Table: mean nearest-neighbour distance, layer spacing and interlayer binding energy for sheets that contain tellurium

In this table you will find 14 sheets that contain tellurium. I computed their mean nearest-neighbour distance, layer spacing and interlayer binding energy with rev-vdW-DF2, running VASP.

| crystal | form | mean nearest-neighbour distance (Å) | layer spacing (Å) | binding energy of the two layers (J/m²) |
|---|---|---|---|---|
| Ga2TeSe | parallel, Te over Se | 2.521 | 8.94 | 0.156 |
| SnSb2Te4 | turned 180°, Te over Te | 3.073 | 15.06 | 0.185 |
| GeBiSbTe4 | parallel, Te over Te | 3.002 | 15.10 | 0.193 |
| GeSb2Te4 | parallel, Te over Te | 2.982 | 15.03 | 0.197 |
| WTeS | parallel, S over Te | 2.533 | 7.25 | 0.244 |
| Sc2GeTe2Se2 | turned 180°, Se over Se | 2.721 | 14.11 | 0.265 |
| CdSiTe2Se | turned 180°, Te over Si | 2.780 | 10.33 | 0.331 |
| PbSb2Te4 | turned 180°, Te over Sb | 3.100 | 14.18 | 0.335 |
| GeBi2Te3Se | parallel, Te over Se | 3.000 | 13.86 | 0.344 |
| WTe2 | parallel, Te over a hollow | 2.735 | 7.11 | 0.351 |
| MoTeSe | turned 180°, Te over Mo | 2.610 | 6.77 | 0.378 |
| Ti2PTe2 | parallel, Te over P | 2.595 | 9.59 | 0.381 |
| VTe2 | turned 180°, Te over V | 2.704 | 6.84 | 0.384 |
| CoTe2 | parallel, Te over Te | 2.533 | 6.01 | 0.440 |

If I compare two crystals from the table, the one with the higher interlayer binding energy more often than not has the smaller layer spacing. Compare PbSb2Te4 and Ga2TeSe. The interlayer binding energy is 0.335 J/m² for PbSb2Te4 and 0.156 J/m² for Ga2TeSe, the layer spacing 14.18 Å and 8.94 Å. Here the crystal with the higher interlayer binding energy has the larger layer spacing, contrary to the trend. The mean interlayer binding energy is 0.228 J/m² for the 4 crystals that contain antimony and 0.327 J/m² for all others.